# Maximum atomic spin moment, density of states near the Fermi level and degree of spin polarisation near the Fermi level for a set of crystals of space group R-3m that contain iron

The following values of the maximum atomic spin moment, density of states near the Fermi level and degree of spin polarisation near the Fermi level refer to 21 crystals of space group R-3m that contain iron and were obtained from r2SCAN calculations performed with VASP. The crystal structures had been relaxed with PBEsol before these calculations were performed.

| crystal | max. spin moment of an atom (μB) | DOS within 0.2 eV of the Fermi level (states/eV per atom) | degree of spin polarisation (%) |
|---|---|---|---|
| MgFeO2 | 3.63 | 0.41 | 100.00 |
| MnFeCo3Pt3 | 3.63 | 0.70 | 51.72 |
| CrFeRh4Ge2 | 3.41 | 0.70 | 12.65 |
| CrFeIr4Ge2 | 3.31 | 0.64 | 17.36 |
| Nb2FePt3 | 3.12 | 0.73 | 5.58 |
| Hf2FePt3 | 3.00 | 0.51 | 36.68 |
| InFe2Co4Si | 3.00 | 0.16 | 88.47 |
| Fe2NiPt | 2.99 | 0.87 | 66.48 |
| FeNi2Pt | 2.99 | 0.97 | 69.18 |
| Fe2SbBr | 2.93 | 1.06 | 34.13 |
| Fe3Ni2 | 2.90 | 0.91 | 69.82 |
| FeNi3 | 2.80 | 0.92 | 69.80 |
| Fe2CoNi | 2.79 | 0.86 | 70.57 |
| FeCoNi2 | 2.78 | 0.90 | 71.10 |
| In2Fe4Co | 2.72 | 0.58 | 40.88 |
| Al2Fe5 | 2.56 | 0.63 | 45.18 |
| In2Fe3 | 2.50 | 0.78 | 55.91 |
| FeAgO2 | 2.45 | 0.77 | 18.15 |
| MnFe3 | 2.36 | 0.75 | 40.56 |
| Mn3Fe4 | 2.28 | 0.88 | 53.47 |
| Fe2PI | 1.49 | 0.63 | 27.28 |

For this set of crystals, knowing the density of states near the Fermi level gives little indication of the maximum atomic spin moment. CrFeIr4Ge2 and Fe2PI have nearly the same density of states near the Fermi level, 0.64 states/eV per atom and 0.63 states/eV per atom, yet differ clearly in maximum atomic spin moment, with 3.31 μB against 1.49 μB. These results do not indicate whether every crystal listed can be prepared. Some of them have not been made and exist only in calculations.